# Table of transverse speed of sound, band gap and elastic constant C12 for crystals of space group R-3m

Below are 7 crystals of space group R-3m with their transverse speed of sound, band gap and elastic constant C12. The values come from calculations with PBE, run in SIESTA. The calculations do not give the mean atomic mass. The formula does.

| crystal | transverse speed of sound (km/s) | band gap (eV) | mean atomic mass (u) | C12 (GPa) |
|---|---|---|---|---|
| NiO | 3.270 | 0.9 | 37.35 | 126 |
| LiCoO2 | 4.247 | 0.9 | 24.47 | 100 |
| Ti2Al3 | 3.983 | 0.0 | 35.34 | 60 |
| MgZnSe2 | 2.923 | 0.5 | 61.91 | 38 |
| GaP | 3.469 | 0.9 | 50.35 | 35 |
| MgAl | 3.620 | 0.0 | 25.64 | 31 |
| LiInSe2 | 2.365 | 0.8 | 69.93 | 25 |

The largest value of the transverse speed of sound is 4.247 km/s, for LiCoO2. The smallest is 2.365 km/s, for LiInSe2. The transverse speed of sound and the mean atomic mass tend to move in opposite directions. A higher transverse speed of sound mostly goes with a lower mean atomic mass. The tendency does not hold for Ti2Al3 and MgAl. The transverse speed of sound of Ti2Al3 is higher (3.983 km/s, against 3.620 km/s for MgAl). Its mean atomic mass is higher (35.34 u, against 25.64 u).

Band gaps from PBE are usually smaller than measured ones.